For 9 crystals of space group P3m1 we computed the mean nearest-neighbour distances with PBEsol in GPAW 26.7.0, and the results are collected in the table. Unlike the other columns, the mean atomic mass needs no calculation. It follows from the formula.

| crystal | mean atomic mass (u) | mean nearest-neighbour distance (Å) |
|---|---|---|
| NbSiC2 | 36.3 | 1.96 |
| ZrSi7Ge4C4 | 39.1 | 2.08 |
| CaZn3SeS3 | 51.4 | 2.37 |
| AlGa2SbAs2 | 73.0 | 2.49 |
| ZrTaWN3 | 83.0 | 2.18 |
| PdPtTe2Se2 | 119.1 | 2.60 |
| RhIr2Mo | 145.8 | 2.69 |
| Hg2PbTe2S | 149.3 | 2.77 |
| AuPb2SbTe5 | 152.3 | 3.03 |

The mean nearest-neighbour distance spans the range from 1.96 Å for NbSiC2 to 3.03 Å for AuPb2SbTe5. Most crystals with a larger mean nearest-neighbour distance also show a higher mean atomic mass, but this holds as a tendency rather than a rule. The tendency does not hold for CaZn3SeS3 and ZrTaWN3. The mean nearest-neighbour distance of CaZn3SeS3 is larger, 2.37 Å compared with 2.18 Å, but its mean atomic mass, 51.4 u, is lower than that of ZrTaWN3, 83.0 u.